### Films that contain oxygen and their band gap, surface energy, mean nearest-neighbour distance and ionisation energy

For 12 films that contain oxygen I have computed the band gap, surface energy, mean nearest-neighbour distance and ionisation energy with PW91, using SIESTA 5.4.2. The results are collected in the table below.

| crystal | crystal structure | film | band gap (eV) | surface energy (J/m²) | mean nearest-neighbour distance (Å) | ionisation energy (eV) |
|---|---|---|---|---|---|---|
| MgO(001) | rock salt | 6.3 Å | 3.7 | 1.0 | 2.124 | 5.1 |
| SnO2(100) | rutile | 4.8 Å | 1.4 | 1.1 | 2.064 | 7.8 |
| Au2O3(010) | Fdd2 | 13.0 Å | 0.2 | 1.2 | 2.013 | 6.5 |
| YTaO4(010) | P2/c | 16.3 Å | 4.0 | 0.7 | 1.976 | 7.4 |
| TaInO4(010) | P2/c | 17.4 Å | 2.9 | 0.8 | 1.972 | 7.0 |
| BaO2(001) | I4/mmm | 3.5 Å | 2.7 | 0.3 | 1.970 | 4.0 |
| MgZnO2(11-20) | P3m1 | 4.9 Å | 2.3 | 1.3 | 1.939 | 5.6 |
| ZnO(10-10) | wurtzite | 5.6 Å | 1.5 | 1.0 | 1.909 | 6.1 |
| TiO2(001) | P4_2/mnm | 7.4 Å | 1.5 | 1.7 | 1.881 | 5.5 |
| Al2O3(100) | C2/m | 5.8 Å | 4.2 | 0.8 | 1.805 | 7.2 |
| GeO2(0001) | P3_121 | 11.5 Å | 3.1 | 0.6 | 1.778 | 8.2 |
| ZrSiO4(110) | F-43m | 8.8 Å | 1.1 | 1.4 | 1.691 | 5.8 |

No crystal in the table exceeds Al2O3(100) in band gap (4.2 eV), and none falls below Au2O3(010) (0.2 eV). There is a tendency, though not a strict one, for the band gap to decrease as the surface energy increases. Consider Al2O3(100) and BaO2(001). The surface energy is 0.8 J/m² for Al2O3(100) and 0.3 J/m² for BaO2(001), so Al2O3(100) has the higher surface energy. Its band gap, however, is larger: 4.2 eV, as against 2.7 eV.